Calculated minimum direct gap and effective hole mass across crystals of space group Cmmm

We calculated the minimum direct gap and effective hole mass of 9 crystals of space group Cmmm. The method was mBJ, and the program was VASP 6.6.1. The results fill the table below. A separate method, r2SCAN, was used earlier to relax the crystal structures.

```json
[
  {"crystal": "BiVO4", "minimum direct gap (eV)": 0.540, "hole mass (mₑ)": 0.24},
  {"crystal": "TaInO4", "minimum direct gap (eV)": 4.051, "hole mass (mₑ)": 2.25},
  {"crystal": "VInO4", "minimum direct gap (eV)": 1.601, "hole mass (mₑ)": 2.19},
  {"crystal": "Sc2AlInN4", "minimum direct gap (eV)": 1.886, "hole mass (mₑ)": 0.44},
  {"crystal": "Ca2Cl2O", "minimum direct gap (eV)": 5.071, "hole mass (mₑ)": 2.30},
  {"crystal": "InAsO4", "minimum direct gap (eV)": 2.067, "hole mass (mₑ)": 1.88},
  {"crystal": "InPO4", "minimum direct gap (eV)": 3.017, "hole mass (mₑ)": 1.89},
  {"crystal": "NbInO4", "minimum direct gap (eV)": 3.094, "hole mass (mₑ)": 2.24},
  {"crystal": "NbBiO4", "minimum direct gap (eV)": 1.984, "hole mass (mₑ)": 0.41}
]
```

As a rule, the minimum direct gap goes up with the effective hole mass. It is a tendency, not a law. Not every crystal fits. VInO4 has a larger effective hole mass than InAsO4, 2.19 mₑ against 1.88 mₑ. Yet its minimum direct gap is smaller, 1.601 eV against 2.067 eV. Look at VInO4 1.601 eV, NbInO4 3.094 eV, TaInO4 4.051 eV. Only one element changes, down a single group, and the minimum direct gap goes up every time. Ca2Cl2O has the largest minimum direct gap in the table, at 5.071 eV. BiVO4 has the smallest, at 0.540 eV.